## Calculated band gaps for crystals that contain tellurium

We calculated the band gaps of 7 crystals that contain tellurium with PBE, using Quantum ESPRESSO 7.5, and the results are collected in the table. For the structures themselves we relied on a previous relaxation with rev-vdW-DF2. The mean atomic mass in the table is taken from the formula rather than from the calculations.

```
crystal,structure,mean atomic mass (u),band gap (eV)
W2Mo2Te5Se3,P3m1,120,0.568
WMoTe2SeS,P3m1,108,0.534
WMoTe2S2,P3m1,100,0.463
WMo3Te6Se2,P3m1,116,0.269
MnPTe3,R-3,94,0.000
PtMo3Te3Se5,P3m1,105,0.000
Pb2Te5SeC,P3m1,127,0.000
```

Grouping by whether they contain tungsten, we find a mean band gap of 0.459 eV for the 4 that do and 0.000 eV for those that do not. The band gap and the mean atomic mass do not appear to be connected in any evident way here.

It is usual for PBE to give band gaps that are smaller than those measured.